Table of calculated band gap, ionisation energy and electron affinity for films with (11-20) faces

Listed below are 13 films with (11-20) faces together with their band gap, ionisation energy and electron affinity. Each value is the result of a PBE calculation performed in CP2K. The atomic positions and cell parameters were fixed at the result of a preceding relaxation with PBEsol.

| crystal | crystal structure | film | band gap (eV) | ionisation energy (eV) | electron affinity (eV) |
|---|---|---|---|---|---|
| SrPbF4(11-20) | R-3m | 4.1 Å | 5.185 | 6.46 | 1.3 |
| La2ScAlO6(11-20) | R-3 | 8.3 Å | 3.560 | 5.87 | 2.3 |
| Al3As2P(11-20) | P3m1 | 7.9 Å | 1.213 | 5.59 | 4.4 |
| Cd2TeSe(11-20) | P3m1 | 4.4 Å | 2.393 | 5.49 | 3.1 |
| Al2Ga3P4N(11-20) | R3m | 5.6 Å | 0.565 | 5.42 | 4.9 |
| CdPbSeS(11-20) | R3m | 4.2 Å | 1.704 | 5.18 | 3.5 |
| Si3Sn(11-20) | P3m1 | 6.0 Å, H-capped | 2.184 | 5.17 | 3.0 |
| ScAlP2(11-20) | P3m1 | 8.0 Å | 1.408 | 5.16 | 3.8 |
| Al2PN(11-20) | R3m | 8.6 Å | 0.672 | 5.09 | 4.4 |
| Ge2TeSe(11-20) | R3m | 6.1 Å | 0.507 | 4.89 | 4.4 |
| SnGeSiC(11-20) | P3m1 | 7.4 Å | 0.313 | 4.51 | 4.2 |
| Ga4C3(11-20) | R-3m | 6.7 Å | 0.837 | 4.08 | 3.2 |
| BaLiBi(11-20) | P-6m2 | 9.7 Å | 0.186 | 2.76 | 2.6 |

The ionisation energy ranges from 2.76 eV for BaLiBi(11-20) to 6.46 eV for SrPbF4(11-20). In general, the band gap is larger where the ionisation energy is higher, with some exceptions. One departure from the trend concerns Al3As2P(11-20) and Si3Sn(11-20). With an ionisation energy of 5.59 eV, Al3As2P(11-20) lies above Si3Sn(11-20) at 5.17 eV, but its band gap, 1.213 eV, is smaller than that of Si3Sn(11-20), 2.184 eV.